This table gives the Fermi velocity and density of states near the Fermi level of 15 crystals that contain copper as calculated with PBEsol in GPAW 26.7.0. The structures used here had been relaxed beforehand with a different method, PBE. The mean atomic mass in the table is not a calculated result but follows directly from the formula.

| crystal | mean Fermi velocity (×10⁵ m/s) | DOS within 0.2 eV of the Fermi level (states/eV per atom) | mean atomic mass (u) |
|---|---|---|---|
| CoCuPt (P3m1) | 3.56 | 1.0 | 105.9 |
| In2Cu (I4/mmm) | 12.15 | 0.4 | 97.7 |
| InCuAu2 (P4/mmm) | 11.74 | 0.3 | 143.1 |
| AlCu (WC type) | 8.29 | 0.2 | 45.3 |
| Cu2Ru (I4/mmm) | 4.08 | 0.9 | 76.1 |
| CuPt (R-3m) | 7.22 | 0.4 | 129.3 |
| Cu2SO (R-3m) | 4.80 | 0.5 | 43.8 |
| AlNiCu (P3m1) | 4.76 | 0.6 | 49.7 |
| InCuPt2 (P4/mmm) | 5.68 | 0.3 | 142.1 |
| Cu2SeO (P-4m2) | 4.74 | 0.4 | 55.5 |
| MgCuSn (half-Heusler) | 10.32 | 0.3 | 68.9 |
| NiCuRu (P3m1) | 2.98 | 1.2 | 74.4 |
| ZnCuO2 (P3m1) | 2.10 | 0.7 | 40.2 |
| Al2CuAg (Imm2) | 8.95 | 0.3 | 56.3 |
| MgCuPBr (Pmm2) | 4.08 | 0.3 | 49.7 |

The Fermi velocity spans from 2.10 ×10⁵ m/s for ZnCuO2 to 12.15 ×10⁵ m/s for In2Cu. As a rule, where the density of states near the Fermi level is higher, the Fermi velocity is lower.

Compare In2Cu with AlCu: although In2Cu has the higher density of states near the Fermi level, 0.4 states/eV per atom as opposed to 0.2 states/eV per atom, its Fermi velocity (12.15 ×10⁵ m/s) is higher than that of AlCu (8.29 ×10⁵ m/s). Another case of this kind involves CuPt and MgCuPBr. Although CuPt has the higher density of states near the Fermi level of the two, 0.4 states/eV per atom compared with 0.3 states/eV per atom, its Fermi velocity of 7.22 ×10⁵ m/s is higher than the value of 4.08 ×10⁵ m/s found for MgCuPBr. The 3 crystals that contain indium have a mean Fermi velocity of 9.86 ×10⁵ m/s, the others one of 5.49 ×10⁵ m/s.